Results for crystals that contain zinc: volume per atom, band gap and density

Using Quantum ESPRESSO 7.5 at the PBE level, we calculated the volume per atom, band gap and density of 15 crystals that contain zinc. The table summarizes the results.

\begin{tabular}{lrrr}
\hline
crystal & volume per atom (Å³) & band gap (eV) & density (g/cm³) \\
\hline
MgZnCd2Te4 (Cm) & 34.142 & 1.0 & 5.02 \\
ZnAs (Pbca) & 20.077 & 0.3 & 5.80 \\
MgZnFeNi (Pmm2) & 13.544 & 0.0 & 6.26 \\
ZnCd2Se3 (P3m1) & 27.693 & 0.5 & 5.27 \\
MgZn3O4 (I-42m) & 12.282 & 1.3 & 4.81 \\
ZnMo3N (Pm-3m) & 13.787 & 0.0 & 8.85 \\
NbV2Zn (Ama2) & 14.803 & 0.0 & 7.30 \\
Zn2CdO3 (Cmc2\_1) & 13.713 & 0.2 & 5.88 \\
TaZnB4 (Pmmm) & 9.135 & 0.0 & 8.77 \\
Zn4SeS3 (P-43m) & 20.924 & 1.7 & 4.33 \\
Zn2CdO3 (C2) & 13.724 & 0.2 & 5.87 \\
SrZnPF (P4/nmm) & 18.555 & 0.9 & 4.54 \\
ZnIn6SiN8 (P3m1) & 14.477 & 0.0 & 6.41 \\
Cs2Zn3TeN2 (P6/mmm) & 31.399 & 0.4 & 4.08 \\
MgZnS2 (R3m) & 21.569 & 2.4 & 2.96 \\
\hline
\end{tabular}

In most cases, the band gap is smaller where the density is higher. MgZnCd2Te4 departs from this trend: its density of 5.02 g/cm³ exceeds the 4.08 g/cm³ of Cs2Zn3TeN2, yet its band gap of 1.0 eV is larger than the 0.4 eV of Cs2Zn3TeN2. With 8.85 g/cm³, ZnMo3N shows the highest density. MgZnS2 shows the lowest, with 2.96 g/cm³.